### Crystals of space group P31m: band gap and effective electron mass

For 7 crystals of space group P31m we calculated the band gap and effective electron mass with r2SCAN in VASP 6.6.1. The values are set out in the following table. Relaxed structures from PBE served as the starting point for these calculations. The mean atomic mass column comes from the formula alone and involves no calculation.

```
crystal      band gap (eV)  electron mass (mₑ)  mean atomic mass (u)
NaLi2Cu3Cl6           1.62                0.37                    37
AlIn5N6               0.51                0.07                    57
Na2LiCu3Cl6           1.46                0.36                    38
Cd6TeSe2S3            0.95                0.12                    88
Sc5AlN6               1.11                0.49                    28
AlB5N6                5.71                0.44                    14
AlGa5N6               2.52                0.20                    38
```

A larger effective electron mass tends to go with a lower mean atomic mass, although not in every case. Compare Cd6TeSe2S3 with AlIn5N6: effective electron mass 0.12 mₑ against 0.07 mₑ, mean atomic mass 88 u against 57 u. Here the larger effective electron mass comes with a higher mean atomic mass, contrary to the tendency. Of the crystals listed, Sc5AlN6 has the largest effective electron mass (0.49 mₑ) and AlIn5N6 the smallest (0.07 mₑ).